**Point defects in crystals that contain silicon: calculated maximum atomic spin moment and maximum gap near the Fermi level**

Using CP2K 2026.2 with PBE+D3, I obtained maximum atomic spin moment and maximum gap near the Fermi level for 12 point defects in crystals that contain silicon. These are listed in the table. Before these calculations, I had relaxed the crystal structures with PBE.

| crystal | crystal structure | defect | max. spin moment of an atom (μB) | max. gap near the Fermi level (eV) |
|---|---|---|---|---|
| SiGe2PbO8 | C2 | 6.25% N | 1.000 | 1.66 |
| Si3GeO8 | C2 | Si vacancy (site 2 of 2), cell of 23 atoms | 0.976 | 2.79 |
| SiO2 | P3_221 | N-doped, cell of 27 atoms | 0.910 | 4.28 |
| Si5GeN8 | I-4 | Si vacancy (site 1 of 2), cell of 27 atoms | 0.787 | 2.65 |
| BaSi6N8 | Imm2 | C-doped, cell of 30 atoms | 0.779 | 1.85 |
| Si2GeN4 | Cc | Si vacancy (site 1 of 2), cell of 27 atoms | 0.770 | 2.01 |
| Si3Ge3N8 | P-6 | 6.25% C | 0.761 | 1.29 |
| Ge2SiN4 | I-42d | O-doped, cell of 28 atoms | 0.623 | 1.07 |
| Zn2SiO4 | I-42d | Zn-on-Si antisite, cell of 28 atoms | 0.372 | 2.22 |
| Si3N4 | P31c | S-doped, cell of 28 atoms | 0.320 | 3.36 |
| Si2GeO6 | C2 | 25% Al | 0.279 | 3.88 |
| Si4SnC5 | P3m1 | C vacancy (site 3 of 5), cell of 29 atoms | 0.000 | 1.38 |

Of all the crystals, N-doped SiO2 has the largest maximum gap near the Fermi level, at 4.28 eV, and O-doped Ge2SiN4 has the smallest, at 1.07 eV. I see no clear relation between the maximum gap near the Fermi level and the maximum atomic spin moment in this table. Averaged over the 5 crystals that contain oxygen, the maximum gap near the Fermi level is 2.97 eV, against 1.94 eV for the remaining ones.